# A comparison of crystals that contain caesium by volume per atom and band gap

This table contains 10 crystals that contain caesium together with their volume per atom and band gap. None of the values were taken from elsewhere, since I calculated all of them with TPSS in VASP 6.6.1. Calculations like these do not show whether all of these crystals can actually be made, and some of them exist only on paper.

```
crystal	volume per atom (Å³)	band gap (eV)
CsMgF3 (cubic perovskite)	14.95	7.1
CsSrF3 (R-3c)	22.11	6.8
CsPbF3 (R3c)	22.91	3.4
Cs3SbAsCl9 (P3m1)	35.14	2.7
Cs2GeCl6 (Fm-3m)	33.19	2.5
CsRbAgBiCl6 (F-43m)	32.27	1.9
Cs3SbAsI9 (P3m1)	48.24	1.7
Cs2Mg2SbP (P4mm)	33.61	1.2
Cs2CdHgCl6 (Fm-3m)	30.67	0.7
CsHgSe (Cmcm)	39.20	0.0
```

The band gap and the volume per atom mostly move in opposite directions: when the band gap is larger, the volume per atom is usually smaller. An example that breaks the pattern is Cs3SbAsCl9 compared with Cs2CdHgCl6. Its band gap (2.7 eV) is larger than that of Cs2CdHgCl6 (0.7 eV), and still its volume per atom (35.14 Å³) is larger than the 30.67 Å³ of Cs2CdHgCl6. The volume per atom ranges from 14.95 Å³ for CsMgF3 to 48.24 Å³ for Cs3SbAsI9.